Calculated maximum zone-centre phonon frequency without LO shift and volume per atom across crystals of two elements

Using PET-OMAD-S in UPET 0.3.1, we calculated the maximum zone-centre phonon frequency without LO shift and volume per atom of 13 crystals of two elements, and the results are listed below. The column for mean atomic mass is taken from the formula of each crystal, not from the calculations.

```
crystal,mean atomic mass (u),"max. phonon at Γ, no LO shift (cm⁻¹)",volume per atom (Å³)
Si9Sn5 (R3m),60,451,24.801
CdBi2 (I4_122),177,128,33.355
ZrTe2 (CdI2 type),115,223,28.589
GeSn (Pmma),96,233,28.556
HgS (zinc blende),116,169,25.329
BaCl2 (fluorite),69,158,31.711
B6Bi (R-3m),39,967,10.577
Nb2W3 (I4/mmm),147,235,16.371
Nb2W3 (Fmmm),147,205,16.383
ZnTe5 (Pmna),117,166,27.607
TaMo2 (I4/mmm),124,266,16.010
In3Os (P4_2/mnm),134,232,22.248
TiCu (P3m1),56,251,13.953
```

On the whole, volume per atom and maximum zone-centre phonon frequency without LO shift pull in opposite directions here: where the volume per atom is larger, the maximum zone-centre phonon frequency without LO shift is usually lower. Counterexample: Si9Sn5, volume per atom 24.801 Å³, maximum zone-centre phonon frequency without LO shift 451 cm⁻¹, against Nb2W3 (I4/mmm), volume per atom 16.371 Å³, maximum zone-centre phonon frequency without LO shift 235 cm⁻¹. The volume per atom is larger for Si9Sn5, the maximum zone-centre phonon frequency without LO shift higher. Likewise, the volume per atom of GeSn (28.556 Å³) is larger than that of Nb2W3 (Fmmm) (16.383 Å³), yet the maximum zone-centre phonon frequency without LO shift of GeSn is higher, at 233 cm⁻¹ against 205 cm⁻¹.